## On the band gap, volume per atom and formation energy of crystals that contain antimony

Collected below are the band gap, volume per atom and formation energy of 14 crystals that contain antimony, obtained from r2SCAN calculations carried out with the unnamed code.

```
crystal,structure,band gap (eV),volume per atom (Å³),formation energy (eV/atom)
BaSb,P-6m2,0.38,43.740,-1.206
Y4Sb2S3,P-43m,0.21,34.033,-1.280
GaIn4Sb3As2,I-4m2,0.00,31.148,-0.264
Na2SrCdSb2,Pmc2_1,0.64,29.570,-0.771
Al2InSbAs2,P3m1,0.16,26.685,-0.384
YScSb,P4/nmm,0.00,25.634,-1.029
Al2Ga4Sb3P3,P3m1,0.00,24.628,-0.290
GaAlSb2,C222,0.00,23.482,0.081
Cu4Bi3SbS8,Pm,0.75,21.700,-0.367
Ti2GaPt2Sb,I-42d,0.93,18.756,-0.961
BaSb2O6,P-31m,3.79,15.832,-2.075
Cs2NbW2SbO12,C2/m,3.29,15.435,-2.374
Sr2AgSbO6,I4/m,0.98,13.437,-1.914
K2TaSbO6,Fm-3m,3.36,12.548,-2.343
```

No crystal in the table exceeds BaSb in volume per atom (43.740 Å³), and none falls below K2TaSbO6 (12.548 Å³). A larger volume per atom generally goes along with a smaller band gap in this table. Counter to this trend, the volume per atom of BaSb (43.740 Å³) is larger than that of YScSb (25.634 Å³), and yet the band gap of BaSb (0.38 eV) is larger than that of YScSb (0.00 eV). Splitting the table, one finds a mean volume per atom of 14.313 Å³ among the 4 crystals that contain oxygen and of 27.938 Å³ among the others.